Calculated formation energy, band gap, mean nearest-neighbour distance and density for crystals of space group P4/mmm that contain chlorine

This data set lists the formation energy, band gap, mean nearest-neighbour distance and density of 7 crystals of space group P4/mmm that contain chlorine, all calculated with r2SCAN in VASP.

\begin{tabular}{lrrrr}
\hline
crystal & formation energy (eV/atom) & band gap (eV) & mean nearest-neighbour distance (Å) & density (g/cm³) \\
\hline
K2ScTlCl6 & -1.90 & 0.00 & 2.7730 & 2.706 \\
Cs2ScTlCl6 & -2.00 & 0.00 & 2.8271 & 3.592 \\
Rb2ICl & -1.98 & 4.02 & 3.5804 & 3.754 \\
CsSnBr2Cl & -1.51 & 0.67 & 3.0845 & 3.907 \\
CsSnI2Cl & -1.32 & 0.47 & 3.1974 & 4.116 \\
NaAuCl2 & -1.00 & 0.00 & 2.7541 & 5.632 \\
Ag2ClF & -0.85 & 0.66 & 2.5428 & 6.217 \\
\hline
\end{tabular}

The highest density in the table belongs to Ag2ClF, at 6.217 g/cm³. The lowest belongs to K2ScTlCl6, at 2.706 g/cm³. The density and the formation energy tend to go together in this table: a higher density usually comes with a higher formation energy. Cs2ScTlCl6 and K2ScTlCl6 go against this tendency. The density of Cs2ScTlCl6 (3.592 g/cm³) is higher than that of K2ScTlCl6 (2.706 g/cm³), yet its formation energy (-2.00 eV/atom) is lower than the formation energy of K2ScTlCl6 (-1.90 eV/atom).